Below are minimum direct gap, minimum optical phonon frequency and maximum zone-centre phonon frequency without LO shift for 10 crystals of space group Pmn2_1. These are calculated values, obtained with PBE in VASP. Unlike the other columns, the mean atomic mass follows directly from the formula.

| crystal | minimum direct gap (eV) | min. optical phonon at Γ (cm⁻¹) | max. phonon at Γ, no LO shift (cm⁻¹) | mean atomic mass (u) |
|---|---|---|---|---|
| Li3PO4 | 6.02 | 158.63 | 1006.2 | 14 |
| Li3VO4 | 4.00 | 142.42 | 821.1 | 17 |
| FeTeS | 0.51 | 120.52 | 333.5 | 72 |
| YHO2 | 4.98 | 114.12 | 2935.4 | 30 |
| Al3AsP2 | 1.32 | 80.28 | 440.8 | 36 |
| Li3BiO4 | 1.36 | 66.77 | 611.9 | 37 |
| Al2PCl | 1.71 | 47.93 | 564.4 | 30 |
| ZnCdSe2 | 0.69 | 37.23 | 200.8 | 84 |
| ZnCdTe2 | 0.72 | 30.36 | 165.9 | 108 |
| AuHO2 | 1.74 | 14.76 | 1727.5 | 57 |

For Li3PO4 the minimum optical phonon frequency is 158.63 cm⁻¹, the highest value here. For AuHO2 it is 14.76 cm⁻¹, the lowest value. A higher mean atomic mass tends to go with a lower minimum optical phonon frequency. This is a tendency, not a strict rule.

Compare FeTeS with Al2PCl. The mean atomic mass is 72 u for FeTeS and 30 u for Al2PCl. The minimum optical phonon frequency is 120.52 cm⁻¹ for FeTeS and 47.93 cm⁻¹ for Al2PCl, so FeTeS has the higher minimum optical phonon frequency despite its higher mean atomic mass. Splitting the table, the 3 crystals that contain lithium average 122.61 cm⁻¹ in minimum optical phonon frequency. The others average 63.60 cm⁻¹.